Results for crystals of space group I4/mmm: elastic constant C44 and transverse speed of sound

Here the calculated elastic constant C44 and transverse speed of sound are shown for 9 crystals of space group I4/mmm. The values come from PET-OMat-S calculations carried out in UPET 0.3.1.

| crystal | C44 (GPa) | transverse speed of sound (km/s) |
|---|---|---|
| TiH2 | 1.1 | 1.6 |
| LaMnPb2 | 24.5 | 1.6 |
| Ta3Mo2 | 41.0 | 2.0 |
| NiAgRu2 | 85.2 | 2.3 |
| Co2NiMo2 | 88.5 | 2.5 |
| Ni2PdPt | 109.5 | 2.4 |
| Co4Pd | 124.7 | 3.0 |
| NbSi2 | 146.8 | 4.3 |
| Ru8W | 206.8 | 3.4 |

At 206.8 GPa, the elastic constant C44 of Ru8W is the highest in this set, while TiH2 has the lowest elastic constant C44, 1.1 GPa. As a general tendency, the elastic constant C44 and the transverse speed of sound rise together: crystals whose elastic constant C44 is higher usually have a higher transverse speed of sound. One exception is Ni2PdPt compared with Co2NiMo2: its elastic constant C44 is higher, 109.5 GPa against 88.5 GPa, but its transverse speed of sound of 2.4 km/s is lower than the 2.5 km/s of Co2NiMo2.